Table: effective hole mass, density, effective electron mass and mean nearest-neighbour distance for crystals that contain lanthanum

Below are the effective hole mass, density, effective electron mass and mean nearest-neighbour distance of 7 crystals that contain lanthanum. None of these numbers comes from experiment. They were all calculated in VASP 6.6.1 at the PBEsol level.

| crystal | structure | hole mass (mₑ) | density (g/cm³) | electron mass (mₑ) | mean nearest-neighbour distance (Å) |
|---|---|---|---|---|---|
| La2ScAlO6 | P-6m2 | 2.101 | 5.3 | 0.99 | 2.04 |
| LaMg2TaN4 | I-4m2 | 0.568 | 7.0 | 0.23 | 2.18 |
| LaNbSn2O6 | R-3 | 0.649 | 6.3 | 0.87 | 2.10 |
| LaAuSe2 | Pnnm | 0.639 | 7.5 | 0.33 | 2.58 |
| LaLuS3 | Pnma | 0.466 | 5.8 | 0.98 | 2.66 |
| LaAlSe3 | R-3c | 0.303 | 5.7 | 0.69 | 2.61 |
| LaMgScO4 | P4/nmm | 1.971 | 5.4 | 0.73 | 2.01 |

In this set, LaLuS3 has the largest mean nearest-neighbour distance: 2.66 Å. LaMgScO4 lies at the other end, with 2.01 Å. Now compare effective hole mass and mean nearest-neighbour distance. Crystals with a larger effective hole mass mostly have a smaller mean nearest-neighbour distance. This is a tendency, not a strict rule. Here is a case that breaks the rule. La2ScAlO6 has an effective hole mass of 2.101 mₑ, LaMgScO4 one of 1.971 mₑ. So the effective hole mass is larger for La2ScAlO6. Its mean nearest-neighbour distance is 2.04 Å, though, and that is larger than 2.01 Å for LaMgScO4. LaNbSn2O6 and LaAuSe2 have nearly equal effective hole mass, 0.649 mₑ and 0.639 mₑ. Yet for LaNbSn2O6 the mean nearest-neighbour distance is 2.10 Å, and for LaAuSe2 it is 2.58 Å.